The table covers 14 point defects in crystals that contain gallium. Their change in volume per atom and maximum gap near the Fermi level were not measured but calculated, using PBEsol as implemented in the unnamed plane-wave code.

<table>
<tr><th>crystal</th><th>crystal structure</th><th>defect</th><th>change in volume (%)</th><th>max. gap near the Fermi level (eV)</th></tr>
<tr><td>AlGaCu2S4</td><td>I-42m</td><td>10% Zn</td><td>1.6</td><td>0.78</td></tr>
<tr><td>Ga4SiSnO10</td><td>Amm2</td><td>5% N</td><td>1.3</td><td>1.19</td></tr>
<tr><td>Ga3AlAs4</td><td>P-4m2</td><td>8.33% Sn, +1% biaxial strain in the (001) plane</td><td>1.5</td><td>0.47</td></tr>
<tr><td>GaP</td><td>zinc blende</td><td>6.25% Ge</td><td>0.2</td><td>1.09</td></tr>
<tr><td>ScAl2GaN4</td><td>Pm</td><td>Mg-doped, +3% biaxial strain in the (010) plane, cell of 32 atoms</td><td>−1.0</td><td>2.59</td></tr>
<tr><td>Li2AlGaO4</td><td>C222_1</td><td>Ag-doped, cell of 32 atoms</td><td>3.4</td><td>2.36</td></tr>
<tr><td>LuYGa2O6</td><td>Imm2</td><td>16.7% Cl</td><td>22.1</td><td>2.03</td></tr>
<tr><td>Ga5As4P</td><td>Cm</td><td>Si-doped, cell of 50 atoms</td><td>−0.2</td><td>0.70</td></tr>
<tr><td>AlGaInP3</td><td>C222_1</td><td>Sn-doped, cell of 24 atoms</td><td>2.4</td><td>1.13</td></tr>
<tr><td>Al5GaN6</td><td>P3m1</td><td>O-doped, cell of 48 atoms</td><td>0.8</td><td>2.86</td></tr>
<tr><td>Ga3AlN4</td><td>Cm</td><td>Fe-doped, cell of 32 atoms</td><td>0.1</td><td>0.61</td></tr>
<tr><td>GaInO3</td><td>Cm</td><td>Hg-doped, cell of 30 atoms</td><td>0.9</td><td>0.52</td></tr>
<tr><td>GaN</td><td>wurtzite</td><td>Bi-doped, cell of 36 atoms</td><td>3.6</td><td>0.85</td></tr>
<tr><td>AlGaO3</td><td>Cc</td><td>P-doped, cell of 40 atoms</td><td>2.0</td><td>1.48</td></tr>
</table>

Across these crystals, the maximum gap near the Fermi level and the change in volume per atom varied without any clear relation to each other.